Calculations with r2SCAN, carried out in VASP 6.6.1, provide the band gap, volume per atom and density of the 19 crystals of three elements listed below. The mean atomic mass listed in the table is obtained from the formula and not from the calculations.

| crystal | band gap (eV) | mean atomic mass (u) | volume per atom (Å³) | density (g/cm³) |
|---|---|---|---|---|
| MgHgSe2 (P-4m2) | 1.0 | 95.71 | 27.8 | 5.7 |
| LiTlSe2 (P-4m2) | 0.7 | 92.32 | 27.2 | 5.6 |
| Ga4Sb3As (P3m1) | 0.0 | 89.89 | 27.3 | 5.5 |
| Ga3AlN4 (P1) | 2.6 | 36.52 | 11.1 | 5.4 |
| Ga2InAs3 (P3m1) | 0.3 | 79.84 | 24.6 | 5.4 |
| Ga3BAs4 (P-4m2) | 0.8 | 64.96 | 20.3 | 5.3 |
| Ga5CuSe8 (P-42m) | 0.8 | 74.57 | 24.0 | 5.2 |
| Ga4As3P (Pm) | 1.1 | 66.83 | 22.1 | 5.0 |
| Ga3As2P (P3m1) | 1.3 | 65.00 | 21.9 | 4.9 |
| GaAlAs2 (P-4m2) | 1.5 | 61.64 | 22.7 | 4.5 |
| GaInP2 (P-4m2) | 1.4 | 61.62 | 22.9 | 4.5 |
| SrCuS2 (P4/nmm) | 0.0 | 53.82 | 21.1 | 4.2 |
| Cs3Tl2Cl9 (R-3c) | 2.6 | 80.47 | 32.0 | 4.2 |
| GaAl3N4 (Pm) | 4.2 | 25.84 | 10.7 | 4.0 |
| ScAl3N4 (Imm2) | 3.1 | 22.74 | 10.7 | 3.5 |
| Rb2BrCl (R-3m) | 5.0 | 71.57 | 38.7 | 3.1 |
| Al4SbP3 (P-4m2) | 1.0 | 40.33 | 22.5 | 3.0 |
| CaHF2 (R-3m) | 0.0 | 19.77 | 13.9 | 2.4 |
| Na4MgSn (F-43m) | 0.0 | 39.16 | 28.1 | 2.3 |

The data indicate that volume per atom and mean atomic mass tend to increase together. A larger volume per atom is mostly accompanied by a higher mean atomic mass. One exception is Na4MgSn, compared with Ga4As3P. Although the volume per atom of Na4MgSn is larger (28.1 Å³ against 22.1 Å³), its mean atomic mass (39.16 u) is lower than that of Ga4As3P (66.83 u). The volume per atom is nearly the same for MgHgSe2 and Na4MgSn (27.8 Å³ and 28.1 Å³), but their mean atomic masses differ clearly, at 95.71 u and 39.16 u.